Calculations with MACE-MPA-0 in MACE gave the minimum optical phonon frequency, transverse speed of sound and formation energy of 7 crystals of space group Pmmm. The table shows the results. The mean atomic mass is not a calculated result. It follows from the formula.

| crystal | min. optical phonon at Γ (cm⁻¹) | transverse speed of sound (km/s) | mean atomic mass (u) | formation energy (eV/atom) |
|---|---|---|---|---|
| Co3Cu | 130.7 | 3.16 | 60.09 | 0.1009 |
| MnCu3 | 120.5 | 2.39 | 61.39 | 0.0732 |
| MnCoNiPt | 146.8 | 2.98 | 91.91 | -0.1856 |
| ZrNb3O8 | 40.9 | 3.47 | 41.49 | -2.7790 |
| CoNiSiGe | -49.7 | 1.78 | 54.59 | -0.1533 |
| TiAl2Mo | 86.0 | 3.10 | 49.45 | -0.3215 |
| MnFeCo5Pt | 98.4 | 2.84 | 75.07 | -0.0412 |

The lowest minimum optical phonon frequency belongs to CoNiSiGe (-49.7 cm⁻¹). The highest belongs to MnCoNiPt (146.8 cm⁻¹). Crystals with a higher mean atomic mass mostly have a higher minimum optical phonon frequency as well. MnFeCo5Pt and Co3Cu go against this trend. MnFeCo5Pt has the higher mean atomic mass of the two, 75.07 u against 60.09 u. Yet its minimum optical phonon frequency is lower: 98.4 cm⁻¹ against 130.7 cm⁻¹. A mean minimum optical phonon frequency of 121.9 cm⁻¹ holds for the 3 crystals that contain manganese. The other crystals have a mean minimum optical phonon frequency of 52.0 cm⁻¹.

The table lists imaginary frequencies as negative numbers. Any such mode means the structure is not stable as given.